The following table contains the calculated electron affinity and band gap for 10 films that contain germanium. All values were obtained with LAK in VASP. Prior to these calculations, the structures were relaxed with PBEsol.

| crystal | crystal structure | film | electron affinity (eV) | band gap (eV) |
|---|---|---|---|---|
| Ge4F(0001) | – | 13 Å, H-capped, F at the surface | 6.65 | 0.73 |
| GeO2(001) | P4_12_12 | 9.0 Å | 5.90 | 2.51 |
| InAgGe2O6(11-20) | R-3 | 10.4 Å | 5.46 | 1.73 |
| SiGeO4(100) | Pmn2_1 | 8.3 Å | 5.37 | 1.92 |
| Si3GeO8(010) | Immm | 9.0 Å | 4.23 | 3.95 |
| Ag2GeS3(100) | Cmc2_1 | 11.7 Å | 4.16 | 1.71 |
| ZnGeN2(010) | Pna2_1 | 16.0 Å | 4.01 | 2.23 |
| Ge5Te2Se2S(11-20) | R3m | 8.0 Å | 3.90 | 0.74 |
| Ge4H(0001) | – | 13 Å, H-capped, H at the surface | 3.68 | 0.85 |
| SiGe5(100) | Imm2 | 8.0 Å, H-capped | 2.98 | 1.72 |

In this set of crystals, the band gap varied without any apparent dependence on the electron affinity. For Si3GeO8(010) and Ag2GeS3(100), the electron affinity was almost equal, 4.23 eV versus 4.16 eV, while the band gap was 3.95 eV for Si3GeO8(010) and 1.71 eV for Ag2GeS3(100). Among these crystals, the electron affinity reached its maximum of 6.65 eV for Ge4F(0001) and its minimum of 2.98 eV for SiGe5(100).